**Crystals that contain sulfur and their calculated static permittivity and density**

The table gives the static permittivity and density calculated for 10 crystals that contain sulfur. The calculations were performed with VASP 6.6.1 at the PBEsol level.

| crystal | structure | static relative permittivity | density (g/cm³) |
|---|---|---|---|
| Na6SeS2 | I4/mmm | 6.99 | 2.2 |
| K4Li4SeS3 | I4mm | 8.32 | 2.3 |
| KLiZnS2 | I-4m2 | 10.47 | 2.9 |
| Na3Y2InS6 | C2/m | 14.54 | 3.5 |
| MgZnCdS3 | C222_1 | 8.41 | 3.7 |
| Ga2SiS | I-42d | 15.79 | 3.9 |
| Mg3ZnCd2Se3S3 | P31m | 8.50 | 4.0 |
| CdS2 | Pa-3 | 14.37 | 4.7 |
| Zn3SnSe2S2 | Cmm2 | 15.54 | 4.9 |
| PbSO3 | P2_1/m | 33.13 | 6.6 |

A tendency for the density to be higher in crystals whose static permittivity is higher can be seen in the table. Contrary to this tendency, Na3Y2InS6 has a higher static permittivity than Mg3ZnCd2Se3S3 (14.54 against 8.50), while its density is lower (3.5 g/cm³ against 4.0 g/cm³).